For 8 point defects in crystals that contain zinc, the outward shift of the neighbours, gap between filled and empty levels, maximum shift of a host atom and defect formation energy below were calculated with LDA in SIESTA.

```
crystal     crystal structure                                                               defect  mean outward shift of neighbours (Å)  gap between filled and empty levels (eV)  max. shift of a host atom (Å)  defect formation energy (eV)
Zn5CdTe3S3               P3m1                     Te-on-S antisite (site 3 of 3), cell of 36 atoms                                  0.23                                     0.000                           0.25                          1.01
Mg2ZnCdO4                P3m1                                         Zn vacancy, cell of 31 atoms                                  0.15                                     0.000                           0.20                          6.59
MgZnF4                   Cmmm  Zn vacancy, −2% biaxial strain in the (001) plane, cell of 23 atoms                                  0.10                                     0.000                           0.14                          9.43
ZnBeSe2                  P3m1                                         Be vacancy, cell of 35 atoms                                 -0.05                                     0.000                           0.36                          2.87
MgZnO2                     Cm                            O vacancy (site 5 of 6), cell of 23 atoms                                 -0.15                                     2.138                           0.24                          5.10
MgZn2O3                Cmc2_1                            O vacancy (site 3 of 3), cell of 23 atoms                                 -0.20                                     2.022                           0.25                          4.72
CdZnS2                    R3m                                         Cd vacancy, cell of 27 atoms                                 -0.29                                     0.000                           0.36                          3.61
Zn4SeS3                  P3m1                            S vacancy (site 3 of 3), cell of 31 atoms                                 -0.34                                     0.922                           0.82                          4.56
```

Crystals with a larger maximum shift of a host atom mostly have a lower defect formation energy. The S vacancy in Zn4SeS3 breaks this tendency: its maximum shift of a host atom is larger than that of the Te-on-S antisite in Zn5CdTe3S3 (0.82 Å against 0.25 Å), yet its defect formation energy is higher (4.56 eV against 1.01 eV). Split the table: 4 crystals contain magnesium, with a mean defect formation energy of 6.46 eV. The others average 3.01 eV.

All defects are neutral. Their energies refer to atoms exchanged with the pure elements.